The table below covers 9 point defects in crystals that contain tin. The maximum gap near the Fermi level and distance to the site's neighbours in it were calculated with PBEsol, using the unnamed plane-wave code.

| crystal | crystal structure | defect | max. gap near the Fermi level (eV) | mean distance to neighbours (Å) |
|---|---|---|---|---|
| Si2SnO6 | C2 | Al-doped, cell of 36 atoms | 3.32 | 1.75 |
| CuSnF6 | P-1 | Al-doped, cell of 32 atoms | 2.34 | 1.85 |
| SnSiO4 | Cmmm | Al-doped, cell of 48 atoms | 2.39 | 1.93 |
| GeSn3O8 | C2/m | Sb-doped, cell of 48 atoms | 0.67 | 2.02 |
| Ba2SnO4 | I4/mmm | Bi-doped, cell of 35 atoms | 1.82 | 2.19 |
| Sn2O3 | – | Bi-doped, sheet, cell of 30 atoms | 2.15 | 2.33 |
| Sn2SeS3 | – | Zr-doped, sheet, cell of 36 atoms | 0.64 | 2.61 |
| SnS2 | Fd-3m | Li-doped, cell of 24 atoms | 0.75 | 2.62 |
| Ag2HgSnSe2S2 | C2 | 25% Au | 0.43 | 2.66 |

Among these crystals, Ag2HgSnSe2S2 with 25% Au has the largest distance to the site's neighbours, 2.66 Å, while Al-doped Si2SnO6 has the smallest, 1.75 Å. Now compare distance to the site's neighbours with maximum gap near the Fermi level: crystals with a larger distance to the site's neighbours mostly have a smaller maximum gap near the Fermi level. If you compare Bi-doped Sn2O3 with Sb-doped GeSn3O8, it goes against the trend. Bi-doped Sn2O3 has the larger distance to the site's neighbours (2.33 Å against 2.02 Å), and still its maximum gap near the Fermi level (2.15 eV) is larger than that of Sb-doped GeSn3O8 (0.67 eV). For the distance to the site's neighbours, the 3 crystals that contain sulfur give a mean of 2.63 Å, and all the others a mean of 2.01 Å.